### Crystals of space group P-6m2 that contain sulfur, calculated density of states near the Fermi level and lattice parameter a

All values in this table were calculated with vdW-DF-cx, using SIESTA 5.4.2. It covers the density of states near the Fermi level and lattice parameter a of 8 crystals of space group P-6m2 that contain sulfur.

| crystal | DOS within 0.2 eV of the Fermi level (states/eV per atom) | a (Å) |
|---|---|---|
| NbNiS4 | 0.6 | 3.34 |
| TaMoTe2S2 | 0.8 | 3.33 |
| WSnSe2S2 | 0.3 | 3.32 |
| TiMoTe2S2 | 0.8 | 3.33 |
| ZrMoTe2S2 | 0.6 | 3.33 |
| NbWSe2S2 | 0.5 | 3.30 |
| HfMoTe2S2 | 0.5 | 3.31 |
| VMoS4 | 0.3 | 3.16 |

In most cases, the crystals with the higher density of states near the Fermi level also showed the larger lattice parameter a. Against the tendency, TaMoTe2S2 shows a higher density of states near the Fermi level than NbNiS4 (0.8 states/eV per atom vs. 0.6 states/eV per atom), while its lattice parameter a is smaller (3.33 Å vs. 3.34 Å). The largest lattice parameter a in the table belonged to NbNiS4, at 3.34 Å, and the smallest to VMoS4, at 3.16 Å.